Below, the effective electron mass and formation energy of 11 crystals that contain gallium are shown. These values were obtained from PBE calculations in Quantum ESPRESSO. The mean atomic mass is fixed by the formula. It is not obtained from the calculations.

| crystal | structure | electron mass (mₑ) | formation energy (eV/atom) | mean atomic mass (u) |
|---|---|---|---|---|
| ScAlGaBN4 | Aem2 | 1.12 | −0.96 | 26.06 |
| Y3GaO6 | R3 | 0.47 | −3.03 | 43.24 |
| ScGaO3 | R32 | 0.43 | −2.60 | 32.54 |
| Sc2AlGaN4 | P-1 | 0.41 | −1.17 | 30.33 |
| Al5GaN6 | Cm | 0.28 | −1.25 | 24.06 |
| Y3GaN4 | P-43m | 0.26 | −1.09 | 49.06 |
| AlGa2InO6 | P-3m1 | 0.24 | −1.91 | 37.72 |
| Zn3AlGa2In3O12 | Cm | 0.21 | −1.75 | 42.81 |
| InGaZnO4 | R3m | 0.18 | −1.62 | 44.85 |
| Ga2Cd3SnO8 | Cm | 0.14 | −1.40 | 51.67 |
| AlGa2In3AsP5 | P1 | 0.07 | −0.34 | 61.72 |

Of all entries, the effective electron mass of ScAlGaBN4 is largest (1.12 mₑ). That of AlGa2In3AsP5 is smallest (0.07 mₑ). When the crystals are compared, a higher mean atomic mass is usually matched by a smaller effective electron mass. Against this tendency, the effective electron mass of Y3GaO6 (0.47 mₑ) is larger than that of Al5GaN6 (0.28 mₑ), although Y3GaO6 has a higher mean atomic mass (43.24 u against 24.06 u). The tendency is likewise broken by Y3GaN4 and Zn3AlGa2In3O12. For Y3GaN4, a mean atomic mass of 49.06 u is obtained. For Zn3AlGa2In3O12, 42.81 u is obtained. So Y3GaN4 has the higher mean atomic mass. Its effective electron mass of 0.26 mₑ is still larger than that of Zn3AlGa2In3O12 (0.21 mₑ). Of these crystals, 3 contain scandium. Their mean effective electron mass is 0.65 mₑ. For the others, it is 0.23 mₑ.